The table lists density, shear modulus, mean nearest-neighbour distance and elastic constant C44 for 8 crystals that contain sulfur, all calculated with rev-vdW-DF2 in CP2K 2026.2.

```
crystal   structure  density (g/cm³)  shear modulus (GPa)  mean nearest-neighbour distance (Å)  C44 (GPa)
Ge4SeS3         R3m             4.40                25.93                               2.5756      36.81
Cd2TeS       P4/mmm             6.41                27.75                               2.9199      22.49
HfMoS4        P-6m2             5.71                26.81                               2.4819       9.10
GeS             R3m             4.12                28.56                               2.5695      40.03
La4Se3S       Pm-3m             6.18                31.68                               3.0248      13.47
Sb2S3          R-3m             4.58                26.58                               2.7550      27.51
CaYSbS       P4/mmm             4.36                39.51                               2.9820      30.58
NbMoSe3S       P3m1             6.08                27.47                               2.5365       9.73
```

With 40.03 GPa, GeS has the highest elastic constant C44 in the table, while HfMoS4 has the lowest, 9.10 GPa. The density and the elastic constant C44 tend to move in opposite directions: a crystal whose density is higher usually has a lower elastic constant C44. Compare Cd2TeS with HfMoS4: Cd2TeS has the higher density, 6.41 g/cm³ against 5.71 g/cm³, and still its elastic constant C44 (22.49 GPa) is higher than that of HfMoS4 (9.10 GPa).